**Density, formation energy and volume per atom of crystals that contain tin**

The table lists the density, formation energy and volume per atom of 8 crystals that contain tin, calculated with PBEsol+D3 in SIESTA. No calculation is needed for the mean atomic mass, which follows from the formula.

```
crystal             density (g/cm³)  mean atomic mass (u)  formation energy (eV/atom)  volume per atom (Å³)
Sn3N4 (P6_3/m)                  5.8                    59                      0.1132                  16.9
Mg6SiSn2 (Immm)                 3.2                    46                     -0.1848                  23.8
Mg6SiGeSn (Imm2)                3.0                    41                     -0.2171                  22.4
Si2Ge3SnN8 (Pm)                 4.9                    36                     -0.5222                  12.2
MgSn3O4 (I4mm)                  5.5                    56                     -1.6201                  16.7
Rb2SnBr6 (Fm-3m)                4.3                    85                     -1.6379                  33.1
Ca6SiSnO2 (P4/mmm)              3.4                    42                     -1.7731                  20.6
SiGe2SnO8 (P-1)                 6.0                    35                     -1.9371                   9.8
```

The volume per atom is largest for Rb2SnBr6 (33.1 Å³) and smallest for SiGe2SnO8 (9.8 Å³). Crystals with a larger volume per atom mostly have a lower density. Sn3N4 departs from this pattern relative to Si2Ge3SnN8. Its volume per atom is larger, 16.9 Å³ against 12.2 Å³, while its density is higher, 5.8 g/cm³ against 4.9 g/cm³. Sn3N4 has the larger volume per atom yet is the denser of the two. Its atoms are heavier on average, 59 u against 36 u for Si2Ge3SnN8. Since density is mean atomic mass divided by volume per atom, this difference in mass accounts for the higher density. Rb2SnBr6 and Mg6SiGeSn also break the tendency: Rb2SnBr6 has the larger volume per atom (33.1 Å³ against 22.4 Å³), yet its density is higher (4.3 g/cm³ against 3.0 g/cm³). Density is mean atomic mass divided by volume per atom. For Rb2SnBr6 the volume per atom is larger than for Mg6SiGeSn, but the mean atomic mass is higher, 85 u against 41 u. This makes Rb2SnBr6 the denser of the two.